Here you find 11 hydrogen interstitials in crystals that contain boron with their density of states near the Fermi level and maximum shift of a host atom, all calculated with PBE using VASP 6.6.1.

\begin{tabular}{lrrrr}
\hline
crystal & crystal structure & defect & DOS within 0.4 eV of the Fermi level (states/eV per atom) & max. shift of a host atom (Å) \\
\hline
Ru2B3 & P6\_3/mmc & H interstitial, cell of 41 atoms & 0.226 & 0.0 \\
ZnRuB4 & Pmm2 & H interstitial, cell of 25 atoms & 0.324 & 0.1 \\
Ni2B & I4/mcm & H interstitial, cell of 25 atoms & 0.569 & 0.0 \\
TiB2 & P6/mmm & H interstitial, cell of 25 atoms & 0.169 & 0.0 \\
CrMoB8 & C2/m & H interstitial, cell of 31 atoms & 0.127 & 0.4 \\
MoB2 & R-3m & H interstitial, cell of 25 atoms & 0.276 & 0.1 \\
Ti6GaBSb & P-6 & H interstitial, cell of 28 atoms & 0.711 & 0.1 \\
YB2C2 & P4/mbm & H interstitial, cell of 31 atoms & 0.149 & 0.2 \\
OsB2 & Pmmn & H interstitial, cell of 25 atoms & 0.238 & 0.0 \\
NiB & Cmcm & H interstitial, cell of 25 atoms & 0.338 & 0.1 \\
TaB2 & P6/mmm & H interstitial, +0.75\% biaxial strain in the (0001) plane, cell of 25 atoms & 0.319 & 0.1 \\
\hline
\end{tabular}

Of all entries, the H interstitial in Ti6GaBSb has the highest density of states near the Fermi level, at 0.711 states/eV per atom, and the H interstitial in CrMoB8 the lowest, at 0.127 states/eV per atom. I find no clear connection between maximum shift of a host atom and density of states near the Fermi level among these crystals.